The table lists net spin moments per atom for 9 crystals that contain nickel, calculated with PBEsol in FLEUR. Prior to these calculations, all structures had been relaxed with PBE. Unlike the other columns, the mean atomic mass does not come from the calculations but from the formula.

\begin{tabular}{lrr}
\hline
crystal & mean atomic mass (u) & net moment per atom (μB) \\
\hline
Fe3Co2Ni (P2/m) & 57.3 & 2.068 \\
Fe5CoNi4 (C2/m) & 57.3 & 1.701 \\
MnFeNi2 (C2/m) & 57.0 & 1.351 \\
MnCoNi6 (P4/mmm) & 58.3 & 1.113 \\
MnInNi2 (P4\_2/mmc) & 71.8 & 1.101 \\
CoNi9Pt2 (P4/mmm) & 81.4 & 0.691 \\
InNi2Re (Heusler) & 104.6 & 0.380 \\
VNiPt2Si2 (Pmc2\_1) & 92.7 & 0.290 \\
Ni3Au5 (P4mm) & 145.1 & 0.118 \\
\hline
\end{tabular}

The net spin moment per atom ranges from 0.118 μB for Ni3Au5 to 2.068 μB for Fe3Co2Ni. The data show a tendency for mean atomic mass to decrease as net spin moment per atom increases: entries with a larger net spin moment per atom mostly have a lower mean atomic mass. The tendency does not hold for Fe3Co2Ni compared with MnFeNi2. With net spin moment per atom values of 2.068 μB and 1.351 μB, their mean atomic masses are 57.3 u and 57.0 u, so the mean atomic mass of Fe3Co2Ni is higher. Separating the 3 crystals that contain iron from the others gives mean net spin moments per atom of 1.707 μB and 0.615 μB, respectively.